We look at the mean nearest-neighbour distance and surface energy of 10 films with (10-10) faces. The numbers are calculated, not measured. The method is PET-MAD-S 1.6, and the program is UPET 0.3.1.

| crystal | crystal structure | film | mean nearest-neighbour distance (Å) | surface energy (J/m²) |
|---|---|---|---|---|
| HgTe(10-10) | wurtzite | 8.0 Å | 2.773 | 0.2 |
| ZnSe(10-10) | wurtzite | 3.4 Å | 2.367 | 0.3 |
| NaS(10-10) | P-62m | 4.4 Å | 2.421 | 0.5 |
| GaAs(10-10) | wurtzite | 3.5 Å | 2.413 | 0.5 |
| InAs(10-10) | wurtzite | 7.5 Å | 2.595 | 0.5 |
| WN(10-10) | NiAs type | 7.3 Å | 2.141 | 1.0 |
| YMg2(10-10) | P6_3/mmc | 15.6 Å | 3.148 | 1.0 |
| Zr2CN(10-10) | P-3m1 | 8.4 Å | 2.259 | 2.6 |
| TaN(10-10) | P-62m | 15.0 Å | 2.029 | 3.5 |
| V2WC3(10-10) | P-62c | 4.3 Å | 1.995 | 3.6 |

V2WC3(10-10) has the highest surface energy here, 3.6 J/m². HgTe(10-10) has the lowest, 0.2 J/m². A larger mean nearest-neighbour distance usually means a lower surface energy in this table. The link is a tendency, not an exact one. YMg2(10-10) and ZnSe(10-10) do not fit the tendency. YMg2(10-10) has a larger mean nearest-neighbour distance (3.148 Å, against 2.367 Å for ZnSe(10-10)). Its surface energy is higher all the same (1.0 J/m², against 0.3 J/m²). Among the crystals that contain nitrogen, 3 in all, the mean surface energy is 2.4 J/m². Among the remaining ones it is 0.9 J/m².